### Computed lattice parameter a, density and minimum direct gap in crystals of the ReO3 type

Calculations with r2SCAN in VASP 6.6.1 give the lattice parameter a, density and minimum direct gap of the 8 crystals of the ReO3 type listed here. The mean atomic mass in the table is not a result of the calculations but follows directly from the chemical formula.

| crystal | a (Å) | mean atomic mass (u) | density (g/cm³) | minimum direct gap (eV) |
|---|---|---|---|---|
| ScCl3 | 4.97 | 37.83 | 2.0 | 3.7 |
| ScF3 | 4.04 | 25.49 | 2.6 | 7.5 |
| ScBr3 | 5.28 | 71.17 | 3.2 | 2.9 |
| SbF3 | 4.38 | 44.69 | 3.5 | 1.8 |
| Li3N | 3.87 | 8.71 | 1.0 | 2.0 |
| AlF3 | 3.59 | 20.99 | 3.0 | 9.5 |
| AlCl3 | 4.64 | 33.33 | 2.2 | 2.3 |
| YBr3 | 5.56 | 82.15 | 3.2 | 4.1 |

Of the crystals in the table, YBr3 has the largest lattice parameter a at 5.56 Å, and AlF3 has the smallest, at 3.59 Å. As a rule, the crystals with the higher mean atomic mass are also those whose lattice parameter a is larger. SbF3 and ScCl3 go against this tendency. The mean atomic mass of SbF3 is higher (44.69 u against 37.83 u), while its lattice parameter a is smaller: 4.38 Å against 4.97 Å. The 3 crystals that contain fluorine have a mean lattice parameter a of 4.00 Å, compared with 4.86 Å for the others.